Computed volume per atom and shear modulus for a set of crystals of space group Pmm2

For each of 11 crystals of space group Pmm2, the volume per atom and shear modulus were calculated using PET-MAD-S 1.6 as implemented in UPET 0.3.1, and the results are collected in the following table.

| crystal | volume per atom (Å³) | shear modulus (GPa) |
|---|---|---|
| HfTi2MoN4 | 10.1 | 190 |
| Cu6SnPb | 14.7 | 34 |
| Mg3Zn4InPt4 | 16.3 | 54 |
| Hf2WMoSi4 | 16.3 | 76 |
| TiZnSeC | 17.3 | 33 |
| GaAg6Sn | 17.9 | 23 |
| CdAg5Sn2 | 19.4 | 19 |
| BaCaPd2Si2 | 23.7 | 22 |
| BaLaAl2Ge2 | 25.8 | 38 |
| Mg3CdTe3Se | 32.2 | 14 |
| In4Sb3P | 32.4 | 22 |

The volume per atom ranges from 10.1 Å³ for HfTi2MoN4 to 32.4 Å³ for In4Sb3P. In most cases, a crystal whose shear modulus is higher has a volume per atom that is smaller. A comparison of BaLaAl2Ge2 and GaAg6Sn runs against this tendency. BaLaAl2Ge2 has the higher shear modulus of the two (38 GPa against 23 GPa), while its volume per atom (25.8 Å³) is larger than that of GaAg6Sn (17.9 Å³).